This memo covers 6 crystals of three elements. Their minimum direct gap, maximum zone-centre phonon frequency without LO shift, Poisson's ratio and effective electron mass were calculated with tblite 0.8.0 using GFN1-xTB, and the results are tabulated below.

```
crystal   structure  minimum direct gap (eV)  max. phonon at Γ, no LO shift (cm⁻¹)  Poisson's ratio  electron mass (mₑ)
B3P2N        Cmc2_1                     1.97                                905.71            0.169                0.61
Si2SnN4        Imma                     1.24                                791.90            0.203                0.22
TiSi4C5       I-4m2                     0.89                                769.61            0.289                5.54
Si4GeC5       I-4m2                     2.29                                753.55            0.226                0.42
Ag3AuCl4      P-43m                     1.89                                230.61            0.440                0.79
Ag3BrCl2       Immm                     2.14                                184.77            0.439                0.70
```

The data suggest that the Poisson's ratio is generally lower for crystals with a higher maximum zone-centre phonon frequency without LO shift. TiSi4C5 and Si4GeC5 are an exception: the maximum zone-centre phonon frequency without LO shift of TiSi4C5 is higher (769.61 cm⁻¹ against 753.55 cm⁻¹), but its Poisson's ratio of 0.289 is higher than that of Si4GeC5 (0.226).

The maximum zone-centre phonon frequency without LO shift ranges from 184.77 cm⁻¹ for Ag3BrCl2 to 905.71 cm⁻¹ for B3P2N. For the 3 entries that contain silicon, the mean maximum zone-centre phonon frequency without LO shift is 771.69 cm⁻¹. The remaining entries have a mean of 440.36 cm⁻¹.